# Formation energies for crystals of space group P6_3/mmc that contain indium

Calculated values (PBEsol, Quantum ESPRESSO) of the formation energies are tabulated for 13 crystals of space group P6_3/mmc that contain indium. The mean atomic mass requires no calculation beyond the formula.

```
crystal    formation energy (eV/atom)  mean atomic mass (u)
ScZn2InO5                       −2.07                 41.17
LiInO2                          −1.70                 38.44
GaInO2                          −1.50                 54.14
Zn2In2O5                        −1.50                 48.93
BaIn2P2                         −0.60                 85.78
Sc2In                           −0.43                 68.24
Ti3In                           −0.18                 64.61
InAu2                           −0.11                169.59
GaInTe3                         −0.07                113.47
InNi2                           −0.04                 77.40
InAg2                           −0.03                110.19
InAuTe                          −0.03                146.46
InCu2                            0.06                 80.64
```

As a rule, the formation energy rises with the mean atomic mass in this table. An exception is InAu2: its mean atomic mass is higher than that of InCu2 (169.59 u against 80.64 u), yet its formation energy is lower (−0.11 eV/atom against 0.06 eV/atom).